A table of computed outward shift of the neighbours, defect formation energy and maximum shift of a host atom for point defects in crystals that contain bismuth

We report the outward shift of the neighbours, defect formation energy and maximum shift of a host atom of 9 point defects in crystals that contain bismuth. All values were computed with r2SCAN+rVV10 in the unnamed code.

```
crystal     crystal structure                                             defect  mean outward shift of neighbours (Å)  defect formation energy (eV)  max. shift of a host atom (Å)
LaBiTeO2                 I4mm                Bi-on-La antisite, cell of 25 atoms                                 −0.05                          5.71                          0.055
GeBi4Te7                P-3m1  Te-on-Bi antisite (site 1 of 2), cell of 36 atoms                                 −0.05                          1.53                          0.074
YPtBi            half-Heusler                 Pt-on-Y antisite, cell of 24 atoms                                 −0.09                          5.02                          0.087
GeBi3SbSe7               P3m1  Ge-on-Se antisite (site 7 of 7), cell of 36 atoms                                 −0.12                          2.42                          0.151
GeBi2Te4                  R3m  Ge-on-Bi antisite (site 2 of 2), cell of 28 atoms                                 −0.10                          0.52                          0.258
CuBi                NiAs type                Bi-on-Cu antisite, cell of 32 atoms                                  0.23                          1.80                          0.264
GeBiSbTe4                 R3m                       Sb vacancy, cell of 27 atoms                                 −0.04                          1.25                          0.283
Pb2Bi2Te5               P-3m1                Te-on-Bi antisite, cell of 36 atoms                                  0.12                          1.06                          0.315
GaGe3BiTe6                R3m         Te vacancy (site 2 of 6), cell of 32 atoms                                  0.33                          1.25                          0.333
```

At 5.71 eV, the Bi-on-La antisite in LaBiTeO2 shows the highest defect formation energy of the set. The Ge-on-Bi antisite in GeBi2Te4 shows the lowest, with 0.52 eV. A higher defect formation energy usually goes with a smaller maximum shift of a host atom in this set. An exception appears for the Te vacancy in GaGe3BiTe6 and the Ge-on-Bi antisite in GeBi2Te4. Their defect formation energies are 1.25 eV and 0.52 eV, so the defect formation energy of the Te vacancy in GaGe3BiTe6 is higher. Their maximum shifts of a host atom are 0.333 Å and 0.258 Å, so the maximum shift of a host atom of the Te vacancy in GaGe3BiTe6 is larger. The 5 crystals that contain germanium have a mean defect formation energy of 1.39 eV. The remaining crystals average 3.40 eV.

All defects are neutral, and their energies are given for exchange of atoms with the pure elements.